Electron affinity and band gap of films with (11-20) faces

For 9 films with (11-20) faces we computed the electron affinity and band gap with HSE06@PBE in GPAW 26.7.0, and the results are collected in the table. We did not relax the structures with the same method. They had been relaxed with PBE before these calculations.

| crystal | crystal structure | film | electron affinity (eV) | band gap (eV) |
|---|---|---|---|---|
| RbLuSe2(11-20) | R-3m | 6.2 Å | 2.17 | 2.5 |
| LiGaS2(11-20) | R3m | 3.6 Å | 2.97 | 4.3 |
| Ag2BrCl(11-20) | R-3m | 4.1 Å | 3.46 | 4.1 |
| MgCd2Te3(11-20) | P3m1 | 7.0 Å | 3.47 | 2.4 |
| GaAlSb2(11-20) | R3m | 4.4 Å | 3.57 | 1.7 |
| CdTe(11-20) | wurtzite | 9.4 Å | 3.66 | 2.2 |
| CaCd2As2(11-20) | P-3m1 | 8.9 Å | 3.68 | 0.9 |
| AlGa2As3(11-20) | P3m1 | 8.1 Å | 3.76 | 1.7 |
| GaAlAs2(11-20) | R3m | 12.2 Å | 3.87 | 1.6 |

A smaller band gap is usually found in the crystals with a larger electron affinity, although not in every case. The tendency does not hold for LiGaS2(11-20) and RbLuSe2(11-20). The electron affinity of LiGaS2(11-20) is larger, 2.97 eV compared with 2.17 eV, but its band gap, 4.3 eV, is larger than that of RbLuSe2(11-20), 2.5 eV. With nearly equal electron affinity (3.46 eV and 3.47 eV), Ag2BrCl(11-20) and MgCd2Te3(11-20) still end up with quite different values of the band gap, 4.1 eV and 2.4 eV.